**Computed values of mean nearest-neighbour distance, maximum zone-centre phonon frequency without LO shift and density for crystals that contain silver**

Listed below are the calculated mean nearest-neighbour distance, maximum zone-centre phonon frequency without LO shift and density of 17 crystals that contain silver. All values come from SevenNet-l3i5 calculations carried out in SevenNet.

```json
[
  {"crystal": "AgHF2", "structure": "R-3m", "mean nearest-neighbour distance (Å)": 1.494, "max. phonon at Γ, no LO shift (cm⁻¹)": 1269.77, "density (g/cm³)": 4.1},
  {"crystal": "Ag2SiO3", "structure": "Cmcm", "mean nearest-neighbour distance (Å)": 1.825, "max. phonon at Γ, no LO shift (cm⁻¹)": 1052.43, "density (g/cm³)": 5.2},
  {"crystal": "Ag2AuAsO4", "structure": "I-42m", "mean nearest-neighbour distance (Å)": 2.007, "max. phonon at Γ, no LO shift (cm⁻¹)": 692.14, "density (g/cm³)": 7.4},
  {"crystal": "AlGaAg2O4", "structure": "C2/m", "mean nearest-neighbour distance (Å)": 2.084, "max. phonon at Γ, no LO shift (cm⁻¹)": 595.16, "density (g/cm³)": 6.9},
  {"crystal": "AgHgN", "structure": "P-6m2", "mean nearest-neighbour distance (Å)": 2.210, "max. phonon at Γ, no LO shift (cm⁻¹)": 471.74, "density (g/cm³)": 9.1},
  {"crystal": "ZnAg2SiS4", "structure": "Pmn2_1", "mean nearest-neighbour distance (Å)": 2.270, "max. phonon at Γ, no LO shift (cm⁻¹)": 494.40, "density (g/cm³)": 4.2},
  {"crystal": "SrAg4CS", "structure": "P-6m2", "mean nearest-neighbour distance (Å)": 2.397, "max. phonon at Γ, no LO shift (cm⁻¹)": 405.49, "density (g/cm³)": 6.3},
  {"crystal": "GaAgHg2S4", "structure": "Pmn2_1", "mean nearest-neighbour distance (Å)": 2.417, "max. phonon at Γ, no LO shift (cm⁻¹)": 314.44, "density (g/cm³)": 6.0},
  {"crystal": "Al3Co2Ag2", "structure": "Cm", "mean nearest-neighbour distance (Å)": 2.463, "max. phonon at Γ, no LO shift (cm⁻¹)": 397.97, "density (g/cm³)": 6.5},
  {"crystal": "Cu2AgGe", "structure": "Pm", "mean nearest-neighbour distance (Å)": 2.575, "max. phonon at Γ, no LO shift (cm⁻¹)": 205.99, "density (g/cm³)": 8.7},
  {"crystal": "Cu4AgIr", "structure": "Pm", "mean nearest-neighbour distance (Å)": 2.578, "max. phonon at Γ, no LO shift (cm⁻¹)": 236.26, "density (g/cm³)": 11.5},
  {"crystal": "NiCuAg2Sn4", "structure": "C2/m", "mean nearest-neighbour distance (Å)": 2.652, "max. phonon at Γ, no LO shift (cm⁻¹)": 183.77, "density (g/cm³)": 7.9},
  {"crystal": "NiCuAgPd", "structure": "Cm", "mean nearest-neighbour distance (Å)": 2.653, "max. phonon at Γ, no LO shift (cm⁻¹)": 232.56, "density (g/cm³)": 9.9},
  {"crystal": "CuAg2Mo2", "structure": "I4mm", "mean nearest-neighbour distance (Å)": 2.692, "max. phonon at Γ, no LO shift (cm⁻¹)": 266.92, "density (g/cm³)": 10.1},
  {"crystal": "InAgSe", "structure": "P4/mmm", "mean nearest-neighbour distance (Å)": 2.836, "max. phonon at Γ, no LO shift (cm⁻¹)": 144.94, "density (g/cm³)": 5.5},
  {"crystal": "RbAgBr2", "structure": "P-3m1", "mean nearest-neighbour distance (Å)": 3.107, "max. phonon at Γ, no LO shift (cm⁻¹)": 112.17, "density (g/cm³)": 4.5},
  {"crystal": "AgSn3", "structure": "Cmmm", "mean nearest-neighbour distance (Å)": 3.192, "max. phonon at Γ, no LO shift (cm⁻¹)": 95.53, "density (g/cm³)": 7.5}
]
```

The table shows a tendency for the maximum zone-centre phonon frequency without LO shift to be lower in crystals whose mean nearest-neighbour distance is larger. An exception is found in CuAg2Mo2 and Cu2AgGe: although the mean nearest-neighbour distance of CuAg2Mo2 is larger (2.692 Å against 2.575 Å), its maximum zone-centre phonon frequency without LO shift is higher than that of Cu2AgGe (266.92 cm⁻¹ against 205.99 cm⁻¹). Among these crystals, the maximum zone-centre phonon frequency without LO shift of AgHF2 is the highest, at 1269.77 cm⁻¹. That of AgSn3 is the lowest, at 95.53 cm⁻¹. The 3 crystals that contain oxygen have a mean maximum zone-centre phonon frequency without LO shift of 779.91 cm⁻¹, while the others have a mean of 345.14 cm⁻¹.